Crystals of space group Pnma: effective electron mass, band gap and volume per atom

For 10 crystals of space group Pnma, the effective electron mass, band gap and volume per atom were calculated with rev-vdW-DF2 in VASP and are given in the table. Values of the mean atomic mass derive from the formula rather than from the calculations.

| crystal | mean atomic mass (u) | electron mass (mₑ) | band gap (eV) | volume per atom (Å³) |
|---|---|---|---|---|
| BiSeCl | 107.80 | 0.35 | 1.577 | 28.0 |
| Sb2Se3 | 96.09 | 0.42 | 0.782 | 27.4 |
| SbSCl | 63.09 | 0.71 | 1.529 | 25.0 |
| MgGeO3 | 28.99 | 0.38 | 2.951 | 9.4 |
| MoS3 | 48.03 | 1.08 | 0.636 | 23.9 |
| SbSeI | 109.21 | 0.26 | 1.267 | 31.6 |
| SbSBr | 77.91 | 0.37 | 1.605 | 26.6 |
| AsPO4 | 28.32 | 1.17 | 4.585 | 12.5 |
| In2SeS | 85.17 | 0.09 | 0.460 | 28.5 |
| GeF2 | 36.88 | 1.00 | 4.138 | 16.0 |

The mean atomic mass mostly increases along with the volume per atom. This does not hold for AsPO4 and MgGeO3. The volume per atom of AsPO4 is larger, 12.5 Å³ against 9.4 Å³, while its mean atomic mass is lower, 28.32 u against 28.99 u. Crystals that contain selenium, 4 in number, have a mean volume per atom of 28.9 Å³. For the others the mean is 18.9 Å³.